## Crystals that contain lead compared by density, band gap and formation energy

This table gives calculated values of the density, band gap and formation energy for 9 crystals that contain lead, obtained with PBE+D3(BJ) in the unnamed plane-wave code.

| crystal | structure | density (g/cm³) | band gap (eV) | formation energy (eV/atom) |
|---|---|---|---|---|
| Ag2SiPbO4 | Pmmm | 8.4 | 0.000 | −0.8145 |
| ZnPb3O4 | I4mm | 8.2 | 1.713 | −1.0840 |
| CdPbTeSe | R3m | 6.2 | 0.834 | −0.1804 |
| Li2SiPbO4 | Pmmm | 6.2 | 0.000 | −1.7329 |
| Na2SiPbO4 | Pmmm | 6.2 | 0.000 | −1.5265 |
| PbI2 | P6_3mc | 6.1 | 2.197 | −0.9397 |
| SiPbAs2 | R3m | 5.6 | 0.000 | 0.1537 |
| K2SiPbO4 | Pmmm | 5.2 | 0.000 | −1.3454 |
| SiPbS4 | P-4m2 | 4.3 | 0.540 | −0.2745 |

The formation energy ranges from −1.7329 eV/atom for Li2SiPbO4 to 0.1537 eV/atom for SiPbAs2. The table shows no clear relation between band gap and formation energy. As is usual for PBE+D3(BJ), the calculated band gaps tend to lie below measured values. Whether every crystal listed here can actually be made is not settled by such calculations, and some are known only on paper.